## Fermi velocity and density of states near the Fermi level for a set of crystals of space group P3m1

For 17 crystals of space group P3m1, the Fermi velocity and density of states near the Fermi level were calculated in CP2K at the PBE level and are listed below. Unlike the other columns, the mean atomic mass is taken from the formula rather than calculated. Whether every crystal listed here can actually be made is not something these calculations establish. Some of them exist only on paper.

| crystal | mean atomic mass (u) | mean Fermi velocity (×10⁵ m/s) | DOS within 0.2 eV of the Fermi level (states/eV per atom) |
|---|---|---|---|
| TiTaW | 137.6 | 3.013 | 1.3 |
| AlRh | 64.9 | 4.571 | 0.7 |
| NiPtAsI | 113.9 | 3.318 | 0.6 |
| TiInAs2 | 78.1 | 1.718 | 0.6 |
| AlWAsC | 74.4 | 6.424 | 0.6 |
| NbWMo | 124.2 | 7.798 | 0.5 |
| HfCrCN | 64.1 | 3.076 | 0.4 |
| HfWCN | 97.1 | 3.596 | 0.4 |
| HfMoCN | 75.1 | 3.511 | 0.4 |
| WMoSiC | 80.0 | 4.249 | 0.4 |
| SiSnPbC | 91.5 | 7.515 | 0.3 |
| TaNbC | 95.3 | 3.576 | 0.3 |
| TaMoCN | 75.7 | 3.608 | 0.3 |
| GaAuSe2 | 106.2 | 3.622 | 0.3 |
| TaNbN2 | 75.5 | 3.506 | 0.2 |
| AlAuSe2 | 95.5 | 2.798 | 0.2 |
| ZnSiAs2 | 60.8 | 3.466 | 0.2 |

Fermi velocity ranges from 1.718 ×10⁵ m/s for TiInAs2 up to 7.798 ×10⁵ m/s for NbWMo. No clear relation between density of states near the Fermi level and Fermi velocity shows up in this table.